**Calculated defect formation energy, outward shift of the neighbours and maximum shift of a host atom for point defects in crystals that contain gallium**

We calculated defect formation energy, outward shift of the neighbours and maximum shift of a host atom for 9 point defects in crystals that contain gallium with PET-OMat-S, using UPET. The table gives the results.

```
crystal      crystal structure                                                      defect  defect formation energy (eV)  mean outward shift of neighbours (Å)  max. shift of a host atom (Å)
Al4Ga2Sb5As               P3m1           Ga-on-Al antisite (site 3 of 4), cell of 36 atoms                         0.192                                   0.0                          0.023
Al6GaP7                    R3m                   P vacancy (site 3 of 7), cell of 41 atoms                         3.700                                  −0.1                          0.119
Al2GaAs2P                 P3m1  As-on-Al antisite (next to 3 As and 1 P), cell of 24 atoms                         2.262                                   0.1                          0.131
GaAlP2                   P-4m2                          Ga-on-P antisite, cell of 32 atoms                         3.002                                   0.1                          0.131
GaAl3N4                 Pmc2_1                   N vacancy (site 1 of 4), cell of 31 atoms                         4.193                                   0.0                          0.149
GaIn5Se6                     –    Ga-on-Se antisite (site 5 of 6), sheet, cell of 36 atoms                         2.793                                   0.1                          0.216
Al2GaN3                     R3                  Al vacancy (site 1 of 2), cell of 47 atoms                         9.325                                   0.2                          0.239
GaP                       R-3m                                 P vacancy, cell of 27 atoms                         1.777                                   0.0                          0.434
Al3GaIn2As6               C2/m                  Al vacancy (site 2 of 2), cell of 35 atoms                         1.014                                  −0.1                          0.842
```

The Al vacancy in Al3GaIn2As6 has the largest maximum shift of a host atom in the table, 0.842 Å. The smallest maximum shift of a host atom, 0.023 Å, belongs to the Ga-on-Al antisite in Al4Ga2Sb5As. There is no evident relation between the maximum shift of a host atom and the outward shift of the neighbours among the crystals listed. The defects are neutral, and their energies are for atoms exchanged with the pure elements.